Crystals that contain zinc and their elastic constant C13, bulk modulus and mean nearest-neighbour distance

We calculated the elastic constant C13, bulk modulus and mean nearest-neighbour distance of 8 crystals that contain zinc with PET-OMat-S in UPET. The results are collected in the table below.

| crystal | C13 (GPa) | bulk modulus (GPa) | mean nearest-neighbour distance (Å) |
|---|---|---|---|
| VZn2Au (P4/mmm) | 105.5 | 124.64 | 2.7270 |
| Zn2AlAuTe4 (I-42m) | 36.6 | 44.69 | 2.6772 |
| Zn5Te2S3 (R3m) | 31.1 | 53.45 | 2.4178 |
| Zn5Se2S3 (I-4m2) | 50.4 | 63.29 | 2.4009 |
| ZnCu2SiSe4 (I-4) | 51.0 | 62.68 | 2.3788 |
| ZnS (P4_2/mnm) | 43.8 | 64.18 | 2.3319 |
| ZnBe3SeS3 (R3m) | 37.1 | 79.11 | 2.1656 |
| Hf2MnZnO6 (R3) | 83.5 | 144.67 | 2.0575 |

- As a rule of thumb for this table, the higher the elastic constant C13, the higher the bulk modulus. Not every pair of crystals follows it.
- Compare ZnCu2SiSe4 and ZnBe3SeS3. ZnCu2SiSe4 has the higher elastic constant C13, 51.0 GPa against 37.1 GPa. Its bulk modulus, however, is lower: 62.68 GPa against 79.11 GPa.
- The highest bulk modulus in the table belongs to Hf2MnZnO6 (144.67 GPa), and the lowest to Zn2AlAuTe4 (44.69 GPa).